For 13 crystals of three elements, band gap and effective electron mass were calculated with PBE+D3(BJ) in CP2K 2026.2 and are tabulated below.

```
crystal,structure,band gap (eV),electron mass (mₑ)
Al3InN4,Cm,2.273,0.24
Ge2Se3S,Cm,0.737,0.49
Zn2Sn3O8,C2/m,1.165,0.20
Cd2TeSe,P-4m2,0.475,0.05
MgGeAs2,I-42d,0.625,0.06
ZnSn5O6,Pmm2,0.441,0.48
Si2GeO6,C222,4.475,0.55
GeSn3S8,P2/m,0.620,0.47
GaAlSb2,R3m,0.339,0.03
GaAlSb2,Cm,0.324,0.05
NaLi2F3,Immm,7.537,0.71
KIF2,R-3m,2.403,2.46
LiAlTe2,R3m,0.358,0.13
```

Broadly, a crystal with a larger effective electron mass also has a larger band gap. Compared with Zn2Sn3O8, ZnSn5O6 has a larger effective electron mass (0.48 mₑ, 0.20 mₑ) and still a smaller band gap (0.441 eV, 1.165 eV). PBE+D3(BJ) usually gives band gaps smaller than measured.